Calculated Fermi velocity, maximum zone-centre phonon frequency without LO shift, density of states near the Fermi level and minimum optical phonon frequency of crystals of two elements

The Fermi velocity, maximum zone-centre phonon frequency without LO shift, density of states near the Fermi level and minimum optical phonon frequency of 7 crystals of two elements were calculated with LDA in VASP, and the results are collected in the following table.

```
crystal,structure,mean Fermi velocity (×10⁵ m/s),"max. phonon at Γ, no LO shift (cm⁻¹)",DOS within 0.2 eV of the Fermi level (states/eV per atom),min. optical phonon at Γ (cm⁻¹)
WN,WC type,7.4,496,0.481,486
NbSi2,I4/mmm,6.6,332,0.319,267
WGe2,I4/mmm,4.7,277,0.270,172
ScPt3,Cu3Au type,4.0,238,0.657,128
Zr2Au,I4/mmm,4.4,215,0.539,95
InPt3,Cu3Au type,4.0,191,0.727,104
Hg2Sn,antifluorite,11.1,97,0.344,64
```

- The density of states near the Fermi level is highest for InPt3, at 0.727 states/eV per atom, and lowest for WGe2, at 0.270 states/eV per atom.
- There is a general tendency for the density of states near the Fermi level to be lower in crystals whose Fermi velocity is higher, even if not every pair follows it.
- A case that runs against it is WN, whose Fermi velocity of 7.4 ×10⁵ m/s exceeds the 4.7 ×10⁵ m/s of WGe2, while its density of states near the Fermi level of 0.481 states/eV per atom is higher than the value for WGe2, 0.270 states/eV per atom.